## Effective hole mass and band gap computed for crystals of space group Cm

Below are effective hole mass and band gap of 15 crystals of space group Cm. All values were calculated in Quantum ESPRESSO 7.5 with PBE.

```
crystal      hole mass (mₑ)  band gap (eV)
Al5GaP6                0.40            1.8
Ga3InN4                0.30            0.9
Al3Ga3In2N8            0.53            1.3
Ga3In2As2P3            0.09            0.5
Ta2O5                  2.29            3.1
Al2GaInSiO8            2.95            2.2
Sc3GaInN5              0.49            1.1
Sc2AlIn2BN6            1.31            1.3
ZnCd3Te2Se2            0.13            0.4
Ba4Zn2BiSb3            0.25            0.3
Al6AsPN4               0.98            2.2
AlB3N4                 0.94            4.6
MgZn3CdO5              0.51            0.8
MgZn3Cd3O7             0.28            0.3
Y5GaN6                 0.44            1.0
```

Averaged over the 4 crystals that contain zinc, the band gap is 0.5 eV. Over the others it is 1.8 eV. A larger effective hole mass tends to go with a larger band gap, with some exceptions. The trend does not hold for MgZn3CdO5 and Al5GaP6. MgZn3CdO5 has the larger effective hole mass, 0.51 mₑ against 0.40 mₑ, but its band gap is smaller, 0.8 eV against 1.8 eV. Another exception: Al2GaInSiO8 exceeds AlB3N4 in effective hole mass (2.95 mₑ against 0.94 mₑ), while its band gap of 2.2 eV is smaller than the 4.6 eV of AlB3N4.